The table lists the Young's modulus, volume per atom and elastic constant C44 of 15 crystals of space group P-6m2. The values were calculated with PET-OMat-S in UPET.

| crystal | Young's modulus (GPa) | volume per atom (Å³) | C44 (GPa) |
|---|---|---|---|
| VWB4 | 523.98 | 8.821 | 219.6 |
| TaCrN2 | 425.29 | 9.713 | 133.9 |
| W4MoN5 | 356.95 | 10.327 | 87.9 |
| ZrNi6Si4 | 204.71 | 12.282 | 93.8 |
| Al2Ga2Ni7 | 140.78 | 12.354 | 32.4 |
| InNi4 | 103.34 | 13.121 | 57.9 |
| Al5Co3Ir2 | 103.40 | 14.081 | 15.0 |
| MgMn6Al3As3 | 173.82 | 14.377 | 54.8 |
| Ti4AlCdC2 | 194.35 | 14.590 | 54.2 |
| Ni2Cu3Ag3 | 66.21 | 14.707 | 20.4 |
| Ta4AlInC2 | 266.49 | 15.169 | 123.3 |
| Zr6AlSiC4 | 249.14 | 15.626 | 101.7 |
| Y2NiSi3 | 115.13 | 18.498 | 61.0 |
| TaSbS2 | 72.05 | 21.142 | 9.7 |
| MgZrHg6 | 24.48 | 22.398 | 14.9 |

Among these crystals, the Young's modulus is highest for VWB4 and lowest for MgZrHg6. The values are 523.98 GPa and 24.48 GPa. Most crystals with a higher Young's modulus also show a higher elastic constant C44. Al2Ga2Ni7 goes against this tendency when set beside InNi4. Its Young's modulus is higher (140.78 GPa against 103.34 GPa). Its elastic constant C44 is lower (32.4 GPa against 57.9 GPa).